## Computed effective electron mass and band gap, crystals that contain copper

Calculated effective electron mass and band gap for 6 crystals that contain copper are tabulated here. Method: r2SCAN+D3(BJ), program: VASP. Relaxation was done separately, with PBE, ahead of these calculations.

| crystal | structure | electron mass (mₑ) | band gap (eV) |
|---|---|---|---|
| K2CuBiI6 | Fm-3m | 0.2 | 0.5 |
| CuAg3Br2Cl2 | R-3m | 0.2 | 0.4 |
| Rb5CuSe3 | P-62m | 0.3 | 0.6 |
| K2CuBiBr6 | Fm-3m | 0.3 | 0.9 |
| K2CuBiCl6 | Fm-3m | 0.4 | 1.2 |
| CsCuF2 | R-3m | 0.5 | 0.8 |

The band gap and the effective electron mass tend to rise together, with some exceptions. The comparison between K2CuBiBr6 and CsCuF2 breaks the pattern. The band gap is 0.9 eV for K2CuBiBr6 and 0.8 eV for CsCuF2, but the effective electron mass of K2CuBiBr6, 0.3 mₑ, is smaller than the 0.5 mₑ found for CsCuF2. The band gap spans 0.4 eV (CuAg3Br2Cl2) to 1.2 eV (K2CuBiCl6).